**Mean nearest-neighbour distance, band gap and lattice parameter c for crystals of space group Cmc2_1 that contain oxygen**

The table lists mean nearest-neighbour distance, band gap and lattice parameter c for 6 crystals of space group Cmc2_1 that contain oxygen, calculated with r2SCAN in GPAW 26.7.0.

```
crystal,mean nearest-neighbour distance (Å),band gap (eV),c (Å)
TaInO4,1.956,3.0,5.231
Ge2N2O,1.792,3.4,5.127
ScTaO4,1.952,4.1,5.211
La3AlO6,2.069,4.7,5.645
LaY2AlO6,2.003,5.0,5.454
Si2N2O,1.670,5.7,4.866
```

The largest band gap belongs to Si2N2O (5.7 eV), the smallest to TaInO4 (3.0 eV). Between the mean nearest-neighbour distance and the band gap of these crystals no clear connection appears. With almost equal mean nearest-neighbour distance (1.956 Å and 1.952 Å), TaInO4 and ScTaO4 still differ in band gap, at 3.0 eV and 4.1 eV.